The Fermi velocities shown here for 8 crystals that contain sulfur were not measured but calculated, with WC as implemented in FLEUR MaX-R8.1. The atomic positions and cell shapes were taken from an earlier relaxation with PBEsol. Unlike the other columns, the mean atomic mass was derived from the formula of each crystal rather than calculated.

| crystal | mean Fermi velocity (×10⁵ m/s) | mean atomic mass (u) |
|---|---|---|
| TiS (WC type) | 2.506 | 39.96 |
| KMoSO (R3m) | 4.377 | 45.78 |
| ZrS (rock salt) | 8.015 | 61.64 |
| WS3 (ReO3 type) | 5.260 | 70.00 |
| InS (rock salt) | 7.544 | 73.44 |
| InS (wurtzite) | 4.201 | 73.44 |
| CeS (rock salt) | 1.458 | 86.09 |
| HgSnS2 (P4/mmm) | 8.045 | 95.86 |

No clear relation between the mean atomic mass and the Fermi velocity was evident in this table. Of the crystals in the table, HgSnS2 had the highest Fermi velocity, at 8.045 ×10⁵ m/s, and CeS the lowest, at 1.458 ×10⁵ m/s.